Calculations with FLEUR MaX-R8.1 at the WC level furnish the minimum direct gaps of the 7 crystals of space group P-43m collected in the following table. Before these calculations, the structures were relaxed using PBE. The column giving the mean atomic mass is derived from the formula, not from the calculations.

```
crystal     mean atomic mass (u)  minimum direct gap (eV)
K4SnS4                        45                    1.859
SiSn3C4                       54                    1.646
NaLi4Ag3S4                    42                    0.925
TaCu3Se4                      86                    2.002
NaLi7O4                       11                    4.334
TaCu3Te4                     110                    1.567
TaCu3S4                       62                    2.314
```

No evident connection between the mean atomic mass and the minimum direct gap emerges from these values. Down the group, the minimum direct gap decreases steadily: TaCu3S4 2.314 eV, TaCu3Se4 2.002 eV, TaCu3Te4 1.567 eV. No crystal in the table exceeds NaLi7O4 in minimum direct gap (4.334 eV), and none falls below NaLi4Ag3S4 (0.925 eV).